The table lists mean nearest-neighbour distance, formation energy and minimum direct gap for 13 crystals that contain gallium, calculated with PBE+D3(BJ) in VASP 6.6.1.

```
crystal      structure  mean nearest-neighbour distance (Å)  formation energy (eV/atom)  minimum direct gap (eV)
Ga8SeS7           P3m1                                2.358                       −0.70                    1.517
GaTlSeS           P3m1                                2.544                       −0.35                    0.249
GaAlP2           P-4m2                                2.358                       −0.49                    1.680
GaCuBr4           P2/m                                2.563                       −0.73                    0.421
Ga4TeSeS2          R3m                                2.444                       −0.53                    0.361
Ga3AlN4           Imm2                                1.848                       −0.40                    1.276
Ga2In2TeSe3         Pm                                2.546                       −0.43                    0.270
AlGaCl6             C2                                2.338                       −1.42                    3.840
LiGaBr4           Cmmm                                2.547                       −1.18                    1.117
AlGaIn2Se6          Cm                                2.501                       −0.55                    1.213
Ga2TeSe         P6_3mc                                2.512                       −0.40                    0.343
Al2Ga5InSe8       P3m1                                2.490                       −0.56                    0.885
GaSbS3            C2/m                                2.404                       −0.46                    1.722
```

Of all entries, GaCuBr4 has the largest mean nearest-neighbour distance, 2.563 Å, and Ga3AlN4 the smallest, 1.848 Å. Across the table, mean nearest-neighbour distances and minimum direct gaps mostly move in opposite directions.

Compare GaCuBr4 with GaTlSeS: the mean nearest-neighbour distance of GaCuBr4 is larger at 2.563 Å (against 2.544 Å), but its minimum direct gap of 0.421 eV is larger than the 0.249 eV of GaTlSeS. The crystals GaAlP2 and AlGaCl6 have nearly the same mean nearest-neighbour distance, 2.358 Å and 2.338 Å, but clearly different minimum direct gaps, 1.680 eV and 3.840 eV.

Calculations like these leave open whether each crystal can actually be made. Some are purely hypothetical.